## Density and volume per atom of crystals with the cubic perovskite structure

We calculate the density and volume per atom of 10 crystals with the cubic perovskite structure. We use PET-OMAD-S and run the calculations in UPET. The table below shows the results. We list the mean atomic mass for comparison. It comes from the formula, not from the calculations.

| crystal | density (g/cm³) | volume per atom (Å³) | mean atomic mass (u) |
|---|---|---|---|
| CsSrCl3 | 3.1 | 35.3 | 65 |
| KCdF3 | 4.1 | 16.9 | 42 |
| RbPbBr3 | 4.4 | 40.3 | 106 |
| RbGeI3 | 4.6 | 39.2 | 108 |
| KNbO3 | 4.7 | 12.7 | 36 |
| SrSiO3 | 5.6 | 9.7 | 33 |
| TiPbS3 | 5.6 | 20.8 | 70 |
| BaMoO3 | 7.2 | 13.0 | 56 |
| RbBiO3 | 7.4 | 15.4 | 68 |
| RbWO3 | 8.5 | 12.4 | 63 |

RbPbBr3 has the largest volume per atom in the table, at 40.3 Å³. SrSiO3 has the smallest, at 9.7 Å³. Crystals with a higher mean atomic mass mostly have a larger volume per atom as well. An exception is RbWO3 against KCdF3: RbWO3 has the higher mean atomic mass of the two (63 u against 42 u), yet its volume per atom of 12.4 Å³ is smaller than that of KCdF3 (16.9 Å³). The 5 crystals that contain oxygen have a mean volume per atom of 12.6 Å³. The others have a mean of 30.5 Å³.